Listed below are 8 crystals that contain manganese with their degree of spin polarisation near the Fermi level and Fermi velocity, all calculated with LDA in CP2K.

| crystal | structure | degree of spin polarisation (%) | mean Fermi velocity (×10⁵ m/s) |
|---|---|---|---|
| MnZn3 | Cu3Au type | 16.35 | 5.1 |
| MnAl | P4/mmm | 39.13 | 4.8 |
| MnAs | zinc blende | 11.69 | 4.5 |
| MnZnTe2 | P-3m1 | 2.47 | 4.3 |
| MnNi2Si | Heusler | 30.66 | 4.0 |
| MnNi2P | Heusler | 5.34 | 4.0 |
| MnCoSe | half-Heusler | 99.06 | 2.9 |
| Mn2SeS | P4mm | 3.95 | 2.8 |

Values of Fermi velocity range from 2.8 ×10⁵ m/s for Mn2SeS up to 5.1 ×10⁵ m/s for MnZn3. Comparing Fermi velocity with degree of spin polarisation near the Fermi level across the entries reveals no clear pattern.